Calculated band gap, formation energy and mean nearest-neighbour distance of crystals that contain oxygen

Using PBE+D3(BJ) as implemented in Quantum ESPRESSO, we computed the band gap, formation energy and mean nearest-neighbour distance of 7 crystals that contain oxygen. The table below summarizes these values.

\begin{tabular}{lrrrr}
\hline
crystal & structure & band gap (eV) & formation energy (eV/atom) & mean nearest-neighbour distance (Å) \\
\hline
Li2MgO2 & P-3m1 & 5.3 & -2.2939 & 1.95 \\
La2O3 & P-3m1 & 3.9 & -3.4897 & 2.43 \\
CdBiClO2 & P2\_1/m & 3.0 & -1.2592 & 2.26 \\
CdSn5O6 & Cm & 0.4 & -1.2319 & 2.20 \\
GaCuO2 & P4mm & 0.0 & -0.7160 & 1.99 \\
Cd2Au2O5 & P-3m1 & 0.0 & -0.1913 & 2.26 \\
BaSrO20 & P422 & 0.0 & -0.4292 & 1.39 \\
\hline
\end{tabular}

There is a broad tendency for the formation energy to be lower in crystals whose band gap is larger. An exception is Li2MgO2: its band gap is larger than that of La2O3 (5.3 eV against 3.9 eV), yet its formation energy is higher (−2.2939 eV/atom against −3.4897 eV/atom). Calculations with PBE+D3(BJ) generally underestimate band gaps compared with measured ones.